Computed density, volume per atom and maximum atomic spin moment for crystals that contain tellurium

Here we report calculated density, volume per atom and maximum atomic spin moment for 9 crystals that contain tellurium. All values come from PBEsol calculations run in VASP.

| crystal | density (g/cm³) | volume per atom (Å³) | max. spin moment of an atom (μB) |
|---|---|---|---|
| CrTlTe2 (P4/mmm) | 8.29 | 25.61 | 3.921 |
| MnFePb4Te2Se4 (P3m1) | 8.04 | 26.01 | 4.204 |
| MoTe2 (Pa-3) | 7.90 | 24.61 | 1.701 |
| ZnFeTe2 (Pmmm) | 7.38 | 21.17 | 2.855 |
| V2SbTe (P-6m2) | 7.27 | 20.06 | 1.494 |
| MnCuTeSe (Cm) | 7.20 | 18.73 | 3.668 |
| MnCdTe2 (Pmmm) | 6.97 | 25.16 | 4.111 |
| Mn3HgTe3S (P3m1) | 5.64 | 28.70 | 4.355 |
| Mn2SiTeO7 (Cm) | 4.82 | 11.83 | 3.648 |

The volume per atom and the maximum atomic spin moment largely go together in this set: a larger volume per atom usually comes with a larger maximum atomic spin moment. The trend does not hold for MoTe2 and MnCuTeSe. Although the volume per atom of MoTe2 is larger (24.61 Å³ versus 18.73 Å³), its maximum atomic spin moment (1.701 μB) is smaller than that of MnCuTeSe (3.668 μB). Of all the entries, Mn3HgTe3S reaches the largest volume per atom (28.70 Å³), while Mn2SiTeO7 has the smallest volume per atom (11.83 Å³).